Listed here are 7 crystals with the fluorite structure with their band gap, minimum optical phonon frequency and volume per atom. The values were calculated with PW91, using GPAW.

<table>
<tr><th>crystal</th><th>band gap (eV)</th><th>min. optical phonon at Γ (cm⁻¹)</th><th>volume per atom (Å³)</th></tr>
<tr><td>PbF2</td><td>4.4</td><td>91.6</td><td>17.8</td></tr>
<tr><td>BaF2</td><td>6.7</td><td>170.9</td><td>20.4</td></tr>
<tr><td>HgF2</td><td>1.1</td><td>175.4</td><td>14.9</td></tr>
<tr><td>MgF2</td><td>6.3</td><td>233.0</td><td>10.3</td></tr>
<tr><td>CaF2</td><td>7.2</td><td>234.8</td><td>13.9</td></tr>
<tr><td>NiSi2</td><td>0.0</td><td>291.3</td><td>13.5</td></tr>
<tr><td>CoSi2</td><td>0.0</td><td>320.2</td><td>12.9</td></tr>
</table>

Of the crystals listed, BaF2 has the largest volume per atom, at 20.4 Å³, and MgF2 the smallest, at 10.3 Å³. As a rule, though not without exceptions, the crystals whose volume per atom is larger have the lower minimum optical phonon frequency. The tendency does not hold for NiSi2 and MgF2. With a volume per atom of 13.5 Å³, NiSi2 exceeds MgF2 (10.3 Å³), while its minimum optical phonon frequency of 291.3 cm⁻¹ is higher than the 233.0 cm⁻¹ of MgF2.